### Ionisation energy and electron affinity for a set of films that contain oxygen

We have now completed PBEsol calculations in GPAW for 11 films that contain oxygen, and the table below gives the resulting ionisation energy and electron affinity for each of them.

| crystal | crystal structure | film | ionisation energy (eV) | electron affinity (eV) |
|---|---|---|---|---|
| WPbO4(001) | I4_1/a | 6.0 Å | 6.11 | 3.51 |
| TaVO5(010) | P2_1/m | 3.7 Å | 6.90 | 5.04 |
| NaMoSO(11-20) | R3m | 6.1 Å | 3.12 | 3.11 |
| Na2O(111) | antifluorite | 16.0 Å | 3.10 | 1.41 |
| NbCoO4(100) | C2/m | 11.5 Å | 6.87 | 6.85 |
| LaYO3(010) | C2/m | 3.8 Å | 4.32 | 1.45 |
| CsSO2F(010) | Pnma | 9.5 Å | 6.31 | 2.28 |
| TiO2(100) | C2/m | 11.7 Å | 7.56 | 4.86 |
| YNbO4(010) | P2/c | 10.8 Å | 7.07 | 3.90 |
| MgZn2CdO4(010) | – | 11 Å, Cd at the surface | 5.17 | 4.52 |
| SiO2(100) | – | 10 Å, O at the surface | 8.57 | 3.98 |

As the electron affinity becomes larger, the ionisation energy generally becomes higher as well, though a few crystals may depart from this pattern. This tendency does not hold everywhere. NbCoO4(100) has a larger electron affinity than SiO2(100) (6.85 eV against 3.98 eV), yet its ionisation energy of 6.87 eV is lower than the 8.57 eV of SiO2(100). Among these crystals, SiO2(100) has the highest ionisation energy, at 8.57 eV, while Na2O(111) has the lowest, at 3.10 eV.